We calculate the lattice parameter a and density of 9 crystals with the half-Heusler structure with PBEsol, using VASP 6.6.1, and collect the results below.

```
crystal	a (Å)	density (g/cm³)
TiMoSi	5.91	5.536
InAgAu	6.37	10.795
AlNiCu	5.50	5.969
BaSrSn	8.12	4.264
MnGaPt	5.90	10.354
HfNiGe	5.78	10.639
HgPtSn	6.41	12.980
KZnAs	6.71	3.945
LiInC	5.35	5.789
```

In this set the lattice parameter a does not follow the density in any clear way. HgPtSn tops the table in density with 12.980 g/cm³. KZnAs sits at the bottom with 3.945 g/cm³.